Below you'll find 14 films with (111) faces with their density of states near the Fermi level and mean nearest-neighbour distance. These are calculated values. The method was PBE, run in VASP.

```json
[
  {"crystal": "Ti2Nb(111)", "crystal structure": "–", "film": "14 Å, Nb at the surface", "DOS within 0.2 eV of the Fermi level (states/eV per atom)": 1.67, "mean nearest-neighbour distance (Å)": 2.87},
  {"crystal": "Rh(111)", "crystal structure": "–", "film": "11 Å, Rh at the surface", "DOS within 0.2 eV of the Fermi level (states/eV per atom)": 1.58, "mean nearest-neighbour distance (Å)": 2.67},
  {"crystal": "Ir(111)", "crystal structure": "fcc", "film": "6.7 Å", "DOS within 0.2 eV of the Fermi level (states/eV per atom)": 1.35, "mean nearest-neighbour distance (Å)": 2.69},
  {"crystal": "Ru(111)", "crystal structure": "fcc", "film": "19.8 Å", "DOS within 0.2 eV of the Fermi level (states/eV per atom)": 1.25, "mean nearest-neighbour distance (Å)": 2.66},
  {"crystal": "Co(111)", "crystal structure": "Fd-3m", "film": "9.4 Å", "DOS within 0.2 eV of the Fermi level (states/eV per atom)": 1.23, "mean nearest-neighbour distance (Å)": 2.38},
  {"crystal": "Ni3Si(111)", "crystal structure": "Cu3Au type", "film": "4.0 Å", "DOS within 0.2 eV of the Fermi level (states/eV per atom)": 1.17, "mean nearest-neighbour distance (Å)": 2.42},
  {"crystal": "Fe(111)", "crystal structure": "bcc", "film": "9.8 Å", "DOS within 0.2 eV of the Fermi level (states/eV per atom)": 1.15, "mean nearest-neighbour distance (Å)": 2.40},
  {"crystal": "ZrIr3(111)", "crystal structure": "Cu3Au type", "film": "9.2 Å", "DOS within 0.2 eV of the Fermi level (states/eV per atom)": 1.12, "mean nearest-neighbour distance (Å)": 2.75},
  {"crystal": "HfIr3(111)", "crystal structure": "Cu3Au type", "film": "9.2 Å", "DOS within 0.2 eV of the Fermi level (states/eV per atom)": 1.09, "mean nearest-neighbour distance (Å)": 2.74},
  {"crystal": "ScZnPt6(111)", "crystal structure": "–", "film": "9 Å, Zn at the surface", "DOS within 0.2 eV of the Fermi level (states/eV per atom)": 0.88, "mean nearest-neighbour distance (Å)": 2.77},
  {"crystal": "LaBi3(111)", "crystal structure": "Cu3Au type", "film": "11.6 Å", "DOS within 0.2 eV of the Fermi level (states/eV per atom)": 0.65, "mean nearest-neighbour distance (Å)": 3.37},
  {"crystal": "Sn(111)", "crystal structure": "fcc", "film": "5.6 Å", "DOS within 0.2 eV of the Fermi level (states/eV per atom)": 0.41, "mean nearest-neighbour distance (Å)": 3.24},
  {"crystal": "Cu3Pd2(111)", "crystal structure": "–", "film": "10 Å, Pd at the surface", "DOS within 0.2 eV of the Fermi level (states/eV per atom)": 0.40, "mean nearest-neighbour distance (Å)": 2.56},
  {"crystal": "LiZn(111)", "crystal structure": "–", "film": "11 Å, Li at the surface", "DOS within 0.2 eV of the Fermi level (states/eV per atom)": 0.37, "mean nearest-neighbour distance (Å)": 2.62}
]
```

In this set, the mean nearest-neighbour distance doesn't follow the density of states near the Fermi level in any clear direction. The density of states near the Fermi level of Ti2Nb(111) is the highest here, 1.67 states/eV per atom. The density of states near the Fermi level of LiZn(111) is the lowest, 0.37 states/eV per atom.